**Values of band gaps in crystals of space group Amm2**

For 7 crystals of space group Amm2, we calculated the band gaps with TPSS, using Quantum ESPRESSO. The results are collected in the table below. The crystal structures had been relaxed with PBE before these calculations. The mean atomic mass needs no calculation beyond the formula of each crystal.

| crystal | band gap (eV) | mean atomic mass (u) |
|---|---|---|
| CsNbO3 | 3.971 | 54.76 |
| Ba2ZrTiO6 | 2.990 | 50.97 |
| BaSrZr2O6 | 3.406 | 50.34 |
| FeCoP | 0.000 | 48.58 |
| BaTiO3 | 2.565 | 46.64 |
| KNbO3 | 2.323 | 36.00 |
| NaNbO3 | 2.305 | 32.78 |

Of all the entries, CsNbO3 reaches the largest band gap (3.971 eV), while FeCoP has the smallest band gap (0.000 eV). Crystals with a higher mean atomic mass tend to have a larger band gap as well, though not necessarily without exceptions. One departure concerns FeCoP and KNbO3. With 48.58 u, FeCoP has a higher mean atomic mass than KNbO3 with 36.00 u, but its band gap is smaller: 0.000 eV compared with 2.323 eV.